Indium-doped crystals that contain fluorine: change in volume per atom and distance to the site's neighbours

The table below gathers 8 indium-doped crystals that contain fluorine and gives their change in volume per atom and distance to the site's neighbours, all calculated with MACE-MPA-0 in MACE 0.3.16.

| crystal | crystal structure | defect | change in volume (%) | mean distance to neighbours (Å) |
|---|---|---|---|---|
| CdPtF6 | R-3 | In-doped, cell of 32 atoms | 4.48 | 2.0994 |
| Rb2KCrF6 | Fm-3m | In-doped, cell of 40 atoms | 2.45 | 2.0952 |
| CaAlF5 | C2/c | In-doped, cell of 28 atoms | 5.38 | 2.0893 |
| BaZnSbF | P4/nmm | In-doped, cell of 32 atoms | 1.00 | 2.8985 |
| CaCdF4 | R-3m | In-doped, cell of 24 atoms | -0.28 | 2.3005 |
| TiNF | I4_1md | In-doped, cell of 30 atoms | 3.71 | 2.1652 |
| CaPbF4 | R-3m | In-doped, −1% biaxial strain in the (0001) plane, cell of 24 atoms | -1.31 | 2.4265 |
| LaLuF6 | P2/m | In-doped, cell of 32 atoms | -3.00 | 2.3237 |

At one end of the range stands In-doped CaAlF5, whose change in volume per atom of 5.38 % is the largest here. At the other end is In-doped LaLuF6, with -3.00 %. In most cases, the crystals with the larger distance to the site's neighbours turn out to be the ones with the smaller change in volume per atom. The trend does not always hold. In-doped BaZnSbF has a larger distance to the site's neighbours than In-doped LaLuF6 (2.8985 Å against 2.3237 Å), yet its change in volume per atom is larger: 1.00 % compared with -3.00 %.